### Net spin moments per atom for a set of crystals of four elements

Here are the net spin moments per atom I calculated for 13 crystals of four elements, using r2SCAN as implemented in the unnamed code. I should add that the structures used here had already been relaxed with PBEsol. The mean atomic mass in the table is not a result of the calculations but follows directly from the formula.

```
crystal,mean atomic mass (u),net moment per atom (μB)
HfCdFe2Re2 (Pm),129,0.67
InFe3CoIr3 (Pmmm),115,1.72
MgHfFe2Re2 (Pm),114,0.58
Mn2ZnHgSb4 (P-3m1),108,0.76
YCo2Au2As2 (Pm),107,0.33
YNb3Mn3Ge6 (P6mm),74,0.54
NbCrAs2Cl2 (P2/m),61,0.00
MnCo2MoP2 (Pmn2_1),55,0.78
MnCoSeC (Pmn2_1),51,0.50
Sr2RuSnO6 (I4/m),49,0.20
Cd2MoSiO6 (Fm-3m),44,0.18
SrCaRu2O6 (P4_2/mcm),43,0.40
Ti2NbVO8 (P1),31,0.17
```

Of all the crystals in the table, InFe3CoIr3 has the largest net spin moment per atom, at 1.72 μB, while NbCrAs2Cl2 has the smallest, at 0.00 μB. The net spin moment per atom and the mean atomic mass broadly go together here, so that a larger net spin moment per atom usually comes with a higher mean atomic mass. Not every pair fits, though. SrCaRu2O6 has a net spin moment per atom of 0.40 μB and NbCrAs2Cl2 one of 0.00 μB, so SrCaRu2O6 is the one with the larger net spin moment per atom, and still its mean atomic mass of 43 u is lower than the 61 u of NbCrAs2Cl2. Averaged over the 3 crystals that contain iron, the net spin moment per atom is 0.99 μB, compared with 0.39 μB for the rest.

It is worth remembering that some of these crystals exist only on paper, and calculations of this kind don't show whether all of them can be made.